The following table holds calculated values. It gives the minimum direct gap and mean nearest-neighbour distance for 11 crystals of space group Immm that contain oxygen. The calculations used r2SCAN in VASP 6.6.1. Mean atomic mass comes directly from the formula. The calculations do not produce it.

| crystal | minimum direct gap (eV) | mean atomic mass (u) | mean nearest-neighbour distance (Å) |
|---|---|---|---|
| Sc2TaN3O | 0.5 | 46.98 | 1.95 |
| AlO | 2.5 | 21.49 | 1.89 |
| La2TaN3O | 0.7 | 73.83 | 2.15 |
| Si3SnO8 | 4.5 | 27.58 | 1.80 |
| Y2TaN3O | 0.6 | 59.54 | 2.06 |
| HfTi3O8 | 2.5 | 37.51 | 1.96 |
| Lu2TaN3O | 0.5 | 84.13 | 2.04 |
| ZrTi3O8 | 2.5 | 30.23 | 1.97 |
| TaNbO5 | 2.5 | 50.55 | 1.93 |
| Ca2MgO3 | 5.0 | 25.41 | 2.24 |
| BaMg2O3 | 4.0 | 38.99 | 2.15 |

Crystals with a higher mean atomic mass mostly have a smaller minimum direct gap. La2TaN3O and Sc2TaN3O form an exception. La2TaN3O has the higher mean atomic mass of the two, with 73.83 u against 46.98 u. Its minimum direct gap, however, is larger, with 0.7 eV against 0.5 eV. The 4 crystals that contain nitrogen have a mean minimum direct gap of 0.6 eV. The remaining crystals have a mean of 3.4 eV.